## A computational survey of surface energy and work function in films that contain copper

Using VASP at the PBE level, we have calculated the surface energy and work function of 15 films that contain copper. The results are collected in the table below.

```json
[
  {"crystal": "Al3Cu2(0001)", "crystal structure": "P-3m1", "film": "15.2 Å", "surface energy (J/m²)": 1.146, "work function (eV)": 4.289},
  {"crystal": "AlCuAg(100)", "crystal structure": "I4mm", "film": "11.0 Å", "surface energy (J/m²)": 1.232, "work function (eV)": 4.228},
  {"crystal": "Al4Cu(001)", "crystal structure": "C2/m", "film": "5.9 Å", "surface energy (J/m²)": 1.004, "work function (eV)": 4.393},
  {"crystal": "Cu5Pd(100)", "crystal structure": "C2/m", "film": "12.7 Å", "surface energy (J/m²)": 1.375, "work function (eV)": 4.757},
  {"crystal": "Al6Cu(100)", "crystal structure": "C2/m", "film": "8.9 Å", "surface energy (J/m²)": 0.998, "work function (eV)": 4.169},
  {"crystal": "Ni2Cu3(001)", "crystal structure": "C2/m", "film": "8.0 Å", "surface energy (J/m²)": 2.238, "work function (eV)": 4.449},
  {"crystal": "Cu3Sn(100)", "crystal structure": "Pmmn", "film": "6.5 Å", "surface energy (J/m²)": 0.879, "work function (eV)": 4.558},
  {"crystal": "CuRhO2(10-10)", "crystal structure": "R-3m", "film": "3.6 Å", "surface energy (J/m²)": 0.987, "work function (eV)": 5.417},
  {"crystal": "Cu2Rh(001)", "crystal structure": "I4/mmm", "film": "10.9 Å", "surface energy (J/m²)": 1.525, "work function (eV)": 4.483},
  {"crystal": "NaCu4Sb2(11-20)", "crystal structure": "R-3m", "film": "8.6 Å", "surface energy (J/m²)": 0.609, "work function (eV)": 4.154},
  {"crystal": "Al2NiCu(110)", "crystal structure": "P4/mmm", "film": "4.1 Å", "surface energy (J/m²)": 1.277, "work function (eV)": 4.674},
  {"crystal": "AlCu2IN2(100)", "crystal structure": "I-4m2", "film": "3.8 Å", "surface energy (J/m²)": 0.296, "work function (eV)": 5.194},
  {"crystal": "Ni2CuIr(110)", "crystal structure": "Pmmm", "film": "6.4 Å", "surface energy (J/m²)": 1.842, "work function (eV)": 5.120},
  {"crystal": "Cu3Pt(111)", "crystal structure": "Cu3Au type", "film": "8.6 Å", "surface energy (J/m²)": 1.366, "work function (eV)": 4.958},
  {"crystal": "InCuO2(10-10)", "crystal structure": "R-3m", "film": "6.8 Å", "surface energy (J/m²)": 1.201, "work function (eV)": 5.619}
]
```

Ni2Cu3(001) shows the highest surface energy of the set (2.238 J/m²). At the other end lies AlCu2IN2(100), with 0.296 J/m². No clear relationship between the surface energy and the work function emerges from this table. The 3 crystals that contain nickel have a mean surface energy of 1.786 J/m², compared with 1.052 J/m² for the remainder.